Worked example: mean nearest-neighbour distance and refractive index of crystals that contain nitrogen

For 8 crystals that contain nitrogen, the mean nearest-neighbour distance and refractive index are given in the following table. The values were obtained from calculations with PBEsol in VASP.

| crystal | structure | mean nearest-neighbour distance (Å) | long-wavelength refractive index |
|---|---|---|---|
| ScInBN3 | P3m1 | 2.0877 | 3.354 |
| YSc2Al2N5 | R-3m | 2.1716 | 3.003 |
| TiZnN2 | I-42d | 1.9459 | 2.858 |
| YAl2InN4 | C2/m | 2.1210 | 2.787 |
| ZrSi5N8 | R-3m | 1.8448 | 2.557 |
| Al4CN2O | I-42m | 1.9107 | 2.262 |
| Li4BN2Cl | P4/mmm | 1.8725 | 1.583 |
| KN3 | P4/mmm | 1.6231 | 1.575 |

Of all crystals in the table, YSc2Al2N5 has the largest mean nearest-neighbour distance, 2.1716 Å, while KN3 has the smallest mean nearest-neighbour distance, 1.6231 Å. As a rule, crystals with a larger mean nearest-neighbour distance are seen to have a higher refractive index as well, although there are exceptions. An exception to this tendency is formed by YSc2Al2N5 and ScInBN3. The mean nearest-neighbour distance of YSc2Al2N5 is larger (2.1716 Å against 2.0877 Å), yet its refractive index (3.003) is lower than that of ScInBN3 (3.354).